# Summary of calculated mean nearest-neighbour distance and density in crystals of space group Pm

We calculated the mean nearest-neighbour distance and density of 7 crystals of space group Pm with PET-OMat-S, using UPET 0.3.1, and collect the results here. The mean atomic mass is not a result of the calculations. It follows directly from the formula.

| crystal | mean nearest-neighbour distance (Å) | density (g/cm³) | mean atomic mass (u) |
|---|---|---|---|
| FeOsSb3As | 2.51 | 9.5 | 114 |
| EuGa2Se2S2 | 2.47 | 4.8 | 73 |
| FeCo2Ni2Ru | 2.50 | 9.4 | 65 |
| CdZnS2 | 2.42 | 4.4 | 60 |
| Sc3B5As8 | 2.17 | 4.7 | 49 |
| AlGaPN | 2.06 | 3.7 | 35 |
| Ti2NbMoO8 | 1.95 | 4.9 | 34 |

If you sort the crystals by mean atomic mass, the mean nearest-neighbour distance mostly increases along with it, though a few crystals break the pattern. One exception is EuGa2Se2S2, with a mean atomic mass of 73 u and a mean nearest-neighbour distance of 2.47 Å, compared with FeCo2Ni2Ru, with a mean atomic mass of 65 u and a mean nearest-neighbour distance of 2.50 Å. Its mean atomic mass is higher, but its mean nearest-neighbour distance is smaller. In this table, FeOsSb3As has the largest mean nearest-neighbour distance, at 2.51 Å, and Ti2NbMoO8 the smallest, at 1.95 Å.